### Maximum gap near the Fermi level and change in volume per atom of point defects in crystals that contain oxygen

The table below lists the maximum gap near the Fermi level and change in volume per atom of 7 point defects in crystals that contain oxygen, all calculated with PBE in the unnamed code.

| crystal | crystal structure | defect | max. gap near the Fermi level (eV) | change in volume (%) |
|---|---|---|---|---|
| Mg2SiSnO6 | R3 | Ge-doped, cell of 70 atoms | 3.4 | 0.83 |
| MnAl2O4 | spinel | Zn-doped, cell of 28 atoms | 2.2 | 0.73 |
| ZrHfTi2O8 | Pmm2 | In-doped, cell of 24 atoms | 1.9 | 4.11 |
| Na6MgO4 | P6_3mc | Cl-doped, cell of 44 atoms | 1.7 | 5.76 |
| SrSnO3 | Imma | Cl-doped, cell of 40 atoms | 1.2 | 4.69 |
| Li2PNO6 | R32 | 12.5% Pt | 0.6 | 3.13 |
| Fe2PbAs2H2O10 | C2/m | 16.7% Pt | 0.2 | 0.80 |

Comparing the change in volume per atom with the maximum gap near the Fermi level gave no clear pattern for the crystals in the table.